## Crystals that contain oxygen: formation energy and band gap

The 15 crystals that contain oxygen in the table below were treated with LDA in VASP 6.6.1, and their calculated formation energy and band gap are listed. It should be borne in mind that the mean atomic mass is determined by the formula and not by the calculations.

| crystal | structure | formation energy (eV/atom) | mean atomic mass (u) | band gap (eV) |
|---|---|---|---|---|
| CrHO2 | Cmcm | −1.85 | 21.3 | 0.426 |
| MgTiO3 | C2/m | −3.26 | 24.0 | 3.512 |
| Li2TiMoO6 | R-3 | −2.72 | 25.4 | 1.720 |
| CaO | rock salt | −3.39 | 28.0 | 3.422 |
| LiNbO3 | R3c | −2.96 | 29.6 | 3.441 |
| CaCo2O4 | spinel | −1.94 | 31.7 | 0.856 |
| SiTeO4 | Cmmm | −1.93 | 36.6 | 0.154 |
| Nb2O5 | Pbam | −2.93 | 38.0 | 2.536 |
| HfSiO4 | Ima2 | −3.28 | 45.1 | 4.486 |
| LaYMgO4 | I4mm | −3.55 | 45.2 | 2.627 |
| K2Sn2O3 | R-3m | −1.70 | 51.9 | 0.785 |
| CdCuO2 | P4/mmm | −0.96 | 52.0 | 0.000 |
| Ta2NbRuO8 | Cmm2 | −2.73 | 57.0 | 0.000 |
| CsLuNiO3 | Imm2 | −1.96 | 69.1 | 0.000 |
| TiPbSeO2 | P4/mmm | −1.82 | 73.2 | 0.000 |

In general, the band gap tends to be smaller where the formation energy is higher. K2Sn2O3 and Ta2NbRuO8 depart from this pattern: with −1.70 eV/atom against −2.73 eV/atom, K2Sn2O3 has the higher formation energy, yet its band gap of 0.785 eV is larger than the 0.000 eV found for Ta2NbRuO8. A further exception is CrHO2: its formation energy of −1.85 eV/atom is higher than that of CsLuNiO3 (−1.96 eV/atom), yet its band gap, 0.426 eV, is larger than the 0.000 eV found for CsLuNiO3. It should be borne in mind that some of these crystals are purely hypothetical, and calculations of this type do not reveal which of them can be made.